## Crystals that contain sulfur, calculated bulk modulus and elastic constant C44

The following bulk modulus and elastic constant C44 values were obtained from UPET calculations with PET-OMat-S. The set comprised 18 crystals that contain sulfur.

| crystal | structure | bulk modulus (GPa) | C44 (GPa) |
|---|---|---|---|
| LaBiS3 | P3m1 | 51.2 | 23.14 |
| Cd2Hg6Se3S5 | P3m1 | 46.5 | 13.79 |
| Hg3SeS2 | P31m | 45.5 | 13.29 |
| Mg3Zn5SeS7 | P3m1 | 60.8 | 21.25 |
| LiLu4GaS8 | F-43m | 55.6 | 27.90 |
| Mn2SeS | P3m1 | 51.6 | 16.06 |
| TaWS8 | P422 | 63.7 | 38.23 |
| Hg4TeSe2S | P4/mmm | 47.6 | 16.33 |
| MnZnCo4S8 | F-43m | 88.9 | 56.48 |
| Mn2NiSeS2 | P3m1 | 58.4 | 41.78 |
| MgHg3SeS3 | R3m | 47.7 | 14.47 |
| TaSbS8 | P422 | 46.0 | 17.45 |
| CdPb3Se2S2 | R-3m | 52.0 | 23.34 |
| Sr2CdMoS6 | I4/m | 58.1 | 15.52 |
| Al2TeS2 | I4_1md | 24.6 | 17.41 |
| CdPb4Te4S | R3m | 38.9 | 9.70 |
| Cd5HgSe4S2 | P3m1 | 46.4 | 13.90 |
| Zn3Cd5SeS7 | P3m1 | 55.2 | 18.38 |

In most cases, the crystals with the higher elastic constant C44 also showed the higher bulk modulus. LaBiS3 and Sr2CdMoS6 went against this trend. LaBiS3 had the higher elastic constant C44 of the two (23.14 GPa against 15.52 GPa), yet its bulk modulus was lower: 51.2 GPa against 58.1 GPa. Another departure from the tendency was recorded for Al2TeS2 against Cd2Hg6Se3S5. Although Al2TeS2 had the higher elastic constant C44 of the two (17.41 GPa versus 13.79 GPa), its bulk modulus was lower than that of Cd2Hg6Se3S5 (24.6 GPa versus 46.5 GPa). The elastic constant C44 was highest for MnZnCo4S8 (56.48 GPa) and lowest for CdPb4Te4S (9.70 GPa). A mean elastic constant C44 of 38.11 GPa was found for the 3 crystals that contain manganese, compared with 18.94 GPa for the remainder.